Crystals of space group Pnma that contain silicon: lattice parameter a and lattice parameter b

The table lists the lattice parameter a and lattice parameter b of 9 crystals of space group Pnma that contain silicon, calculated with WC in SIESTA 5.4.2.

| crystal | a (Å) | b (Å) |
|---|---|---|
| Ca2Si | 7.4791 | 4.792 |
| TiRuSi | 6.0416 | 3.937 |
| TiPtSi | 6.3145 | 3.786 |
| TiCoSi | 6.0637 | 3.681 |
| Pt2Si | 6.4632 | 3.642 |
| TiNiSi | 6.1061 | 3.633 |
| PtSi | 5.6193 | 3.610 |
| PdSi | 5.5897 | 3.425 |
| NiSi | 5.1435 | 3.342 |

Crystals with a larger lattice parameter b mostly have a larger lattice parameter a as well. Compare TiRuSi and Pt2Si: the lattice parameter b of TiRuSi is larger (3.937 Å against 3.642 Å), while its lattice parameter a of 6.0416 Å is smaller than the 6.4632 Å of Pt2Si. The lattice parameter b is largest for Ca2Si and smallest for NiSi, with values of 4.792 Å and 3.342 Å. Going down the group, the lattice parameter b rises at each step: NiSi 3.342 Å, PdSi 3.425 Å, PtSi 3.610 Å.